For 11 crystals that contain palladium, the following table gives the mean nearest-neighbour distance and formation energy. These values come from calculations with PBE, carried out in VASP. Unlike the other columns, the mean atomic mass is not computed from the calculations. It is fixed by the formula alone.

```
crystal           structure  mean atomic mass (u)  mean nearest-neighbour distance (Å)  formation energy (eV/atom)
YbPdBi         half-Heusler                162.82                                2.923                     −0.7929
In2AgAu6Pd             P3m1                162.57                                2.758                     −0.0827
Au3PdSn2               C2/m                155.79                                2.773                     −0.1381
LuPdGe               P6_3mc                118.01                                2.690                     −0.8711
PdPt3SiGe3             I4mm                117.20                                2.523                     −0.4258
Cu2AuPdSn2             Cmmm                111.32                                2.692                     −0.1786
ZrPd5                 F-43m                103.89                                2.748                     −0.4174
Fe2Co6Ni6PdPt          I4mm                 69.93                                2.511                     −0.0195
Co3Ni2Pd              P-3m1                 66.77                                2.486                      0.0545
Fe5Pd                 P-3m1                 64.27                                2.541                      0.1189
FePdB2               Pmc2_1                 45.97                                1.969                     −0.1181
```

The two ends of the table in mean nearest-neighbour distance are YbPdBi, with 2.923 Å, and FePdB2, with 1.969 Å, the former having the largest mean nearest-neighbour distance and the latter the smallest mean nearest-neighbour distance. Crystals with a higher mean atomic mass tend to have a larger mean nearest-neighbour distance as well, although this is a tendency rather than a strict rule. Compare LuPdGe with ZrPd5: LuPdGe has the higher mean atomic mass, 118.01 u against 103.89 u, while its mean nearest-neighbour distance of 2.690 Å is smaller than the 2.748 Å of ZrPd5.